The following 13 crystals that contain oxygen were calculated with PET-MAD-S 1.6 in UPET 0.3.1, and the table gives their maximum zone-centre phonon frequency without LO shift, density and mean nearest-neighbour distance. Mean atomic masses in the table are derived from the formulae, not from the calculations.

```json
[
  {"crystal": "BaZrSeO2", "structure": "P4/mmm", "max. phonon at Γ, no LO shift (cm⁻¹)": 341.4, "density (g/cm³)": 5.8, "mean nearest-neighbour distance (Å)": 2.424, "mean atomic mass (u)": 68},
  {"crystal": "MoGeO2", "structure": "R-3m", "max. phonon at Γ, no LO shift (cm⁻¹)": 548.7, "density (g/cm³)": 7.1, "mean nearest-neighbour distance (Å)": 2.101, "mean atomic mass (u)": 50},
  {"crystal": "Sr2VAlO6", "structure": "P4/mmm", "max. phonon at Γ, no LO shift (cm⁻¹)": 706.8, "density (g/cm³)": 5.3, "mean nearest-neighbour distance (Å)": 2.019, "mean atomic mass (u)": 35},
  {"crystal": "Ti2N2O", "structure": "I4/mmm", "max. phonon at Γ, no LO shift (cm⁻¹)": 711.9, "density (g/cm³)": 3.3, "mean nearest-neighbour distance (Å)": 1.888, "mean atomic mass (u)": 28},
  {"crystal": "Li2O", "structure": "Pn-3m", "max. phonon at Γ, no LO shift (cm⁻¹)": 770.2, "density (g/cm³)": 1.4, "mean nearest-neighbour distance (Å)": 1.790, "mean atomic mass (u)": 10},
  {"crystal": "Hf2SiGeO8", "structure": "C2/m", "max. phonon at Γ, no LO shift (cm⁻¹)": 856.5, "density (g/cm³)": 7.7, "mean nearest-neighbour distance (Å)": 1.861, "mean atomic mass (u)": 49},
  {"crystal": "V2In4O7", "structure": "P-3m1", "max. phonon at Γ, no LO shift (cm⁻¹)": 870.3, "density (g/cm³)": 4.9, "mean nearest-neighbour distance (Å)": 1.972, "mean atomic mass (u)": 52},
  {"crystal": "BaCaW2O8", "structure": "I-4", "max. phonon at Γ, no LO shift (cm⁻¹)": 937.5, "density (g/cm³)": 6.2, "mean nearest-neighbour distance (Å)": 1.922, "mean atomic mass (u)": 56},
  {"crystal": "HfWO5", "structure": "Pmn2_1", "max. phonon at Γ, no LO shift (cm⁻¹)": 983.4, "density (g/cm³)": 7.4, "mean nearest-neighbour distance (Å)": 1.885, "mean atomic mass (u)": 63},
  {"crystal": "TaNbSb2O10", "structure": "Pm", "max. phonon at Γ, no LO shift (cm⁻¹)": 983.6, "density (g/cm³)": 5.9, "mean nearest-neighbour distance (Å)": 1.926, "mean atomic mass (u)": 48},
  {"crystal": "MoSeO6", "structure": "Cmmm", "max. phonon at Γ, no LO shift (cm⁻¹)": 1011.7, "density (g/cm³)": 4.3, "mean nearest-neighbour distance (Å)": 1.791, "mean atomic mass (u)": 34},
  {"crystal": "Cd2P2O7", "structure": "C2/m", "max. phonon at Γ, no LO shift (cm⁻¹)": 1068.4, "density (g/cm³)": 4.8, "mean nearest-neighbour distance (Å)": 1.658, "mean atomic mass (u)": 36},
  {"crystal": "NaNO2", "structure": "Imm2", "max. phonon at Γ, no LO shift (cm⁻¹)": 1329.1, "density (g/cm³)": 2.2, "mean nearest-neighbour distance (Å)": 1.552, "mean atomic mass (u)": 17}
]
```

Crystals with a larger mean nearest-neighbour distance tend to have a lower maximum zone-centre phonon frequency without LO shift, though not in every case. TaNbSb2O10 and Li2O do not follow this tendency. TaNbSb2O10 has the larger mean nearest-neighbour distance (1.926 Å against 1.790 Å), but its maximum zone-centre phonon frequency without LO shift (983.6 cm⁻¹) is higher than that of Li2O (770.2 cm⁻¹). The mean nearest-neighbour distance ranges from 1.552 Å for NaNO2 to 2.424 Å for BaZrSeO2.